## Comparing defect formation energy and outward shift of the neighbours in point defects in crystals that contain indium

Using UPET 0.3.1 with PET-OMat-S, the defect formation energy and outward shift of the neighbours were calculated for 13 point defects in crystals that contain indium. The table below shows what came out.

```
crystal	crystal structure	defect	defect formation energy (eV)	mean outward shift of neighbours (Å)
InAlN2	R3m	Al-on-In antisite, cell of 28 atoms	-3.24	-0.2
Nb12Al3In	Pmmm	Al vacancy (site 2 of 2), cell of 31 atoms	3.60	0.0
Ga2InSbN2	Imm2	Sb vacancy, cell of 29 atoms	-0.37	-0.1
AlGaIn2Sb4	P3m1	In vacancy (site 2 of 2), cell of 31 atoms	1.97	-0.4
Al3InSbAs2P	Amm2	Sb-on-P antisite, cell of 32 atoms	1.08	0.2
AlGa2In2As5	R3m	As-on-Ga antisite (site 2 of 2), cell of 40 atoms	1.59	0.1
Ga2InAs3	P3m1	In-on-Ga antisite (site 2 of 2), cell of 24 atoms	0.22	0.1
Al2In5P5N2	Imm2	In-on-Al antisite (next to 4 P), cell of 28 atoms	0.95	0.1
Al2InSb3	I-4m2	In-on-Al antisite, cell of 30 atoms	0.08	0.1
GaInCdO4	Imma	Cd vacancy, cell of 27 atoms	5.13	0.1
Mg4InSb	R-3m	Sb-on-In antisite, cell of 24 atoms	-0.36	0.1
AlInP2	R3m	Al vacancy, cell of 27 atoms	3.27	-0.7
GaIn3As2P2	Amm2	As vacancy (next to 4 In), cell of 31 atoms	1.75	-0.3
```

The defect formation energy and the outward shift of the neighbours show no clear connection in these results. It helps to compare groups. Among the 3 crystals that contain nitrogen, the defect formation energy averages -0.89 eV, whereas the remaining crystals average 1.83 eV.

We treat the defects as neutral, and we give their energies for an exchange of atoms with the pure elements.